### Calculated volume per atom, minimum direct gap and formation energy of crystals that contain sulfur

This table collects calculated volume per atom, minimum direct gap and formation energy for 10 crystals that contain sulfur, obtained with PW91 in GPAW. The mean atomic mass is given by the composition and needs no calculation.

| crystal | volume per atom (Å³) | mean atomic mass (u) | minimum direct gap (eV) | formation energy (eV/atom) |
|---|---|---|---|---|
| ZnHgSiS4 (I-4) | 23.4 | 60 | 2.0 | -0.58 |
| K4SnS4 (P-43m) | 31.4 | 45 | 1.9 | -0.99 |
| MgCdSeS (R3m) | 26.2 | 62 | 1.6 | -1.00 |
| Mg4TeSeS2 (P3m1) | 26.5 | 46 | 1.4 | -1.26 |
| K5AgS3 (P-62m) | 33.4 | 44 | 1.3 | -0.85 |
| Tl2SnAs2S6 (P-3) | 26.8 | 79 | 1.1 | -0.32 |
| TiTl2As2S6 (P-3) | 25.2 | 73 | 1.0 | -0.56 |
| Cd2SeS (P3m1) | 27.6 | 84 | 0.7 | -0.65 |
| PbS (rock salt) | 26.9 | 120 | 0.4 | -0.57 |
| Zn4TeSeS2 (P3m1) | 23.1 | 67 | 0.2 | -0.67 |

In general, the mean atomic mass is lower where the minimum direct gap is larger. An exception appears when ZnHgSiS4 is compared with K5AgS3. With a minimum direct gap of 2.0 eV against 1.3 eV, ZnHgSiS4 has the larger minimum direct gap, while its mean atomic mass (60 u) is higher than that of K5AgS3 (44 u). The values of minimum direct gap span from 2.0 eV for ZnHgSiS4 down to 0.2 eV for Zn4TeSeS2.